The values of band gap and effective hole mass shown here for 7 crystals that contain sulfur were obtained from calculations with rev-vdW-DF2, run in VASP. The crystal structures used here had been relaxed beforehand with r2SCAN. The mean atomic mass depends only on the formula of a crystal and is therefore not part of the calculated results.

| crystal | structure | band gap (eV) | hole mass (mₑ) | mean atomic mass (u) |
|---|---|---|---|---|
| MgZn5Te5S | P3m1 | 0.55 | 0.246 | 85.11 |
| Cs2AlGaS4 | C2 | 3.09 | 2.067 | 61.35 |
| PbS | rock salt | 0.40 | 0.132 | 119.63 |
| Zn2SeS | P3m1 | 1.41 | 0.314 | 60.45 |
| Zn2CdHgS4 | R3m | 0.54 | 0.279 | 71.50 |
| CsAlS2 | C2/c | 3.33 | 1.914 | 56.00 |
| CsGaS2 | C2/c | 3.04 | 2.147 | 66.69 |

There is a general tendency for a higher mean atomic mass to go with a smaller band gap. The tendency does not hold for MgZn5Te5S and Zn2CdHgS4. Although the mean atomic mass of MgZn5Te5S is higher (85.11 u compared with 71.50 u), its band gap of 0.55 eV is larger than the 0.54 eV of Zn2CdHgS4. The mean band gap is 3.15 eV for the 3 crystals that contain caesium and 0.72 eV for all other entries. Although the mean atomic mass of Cs2AlGaS4 (61.35 u) is close to that of Zn2SeS (60.45 u), the two differ noticeably in band gap, with 3.09 eV against 1.41 eV. It should be kept in mind that these calculations say nothing about whether each crystal can actually be made. Some of them are known only on paper.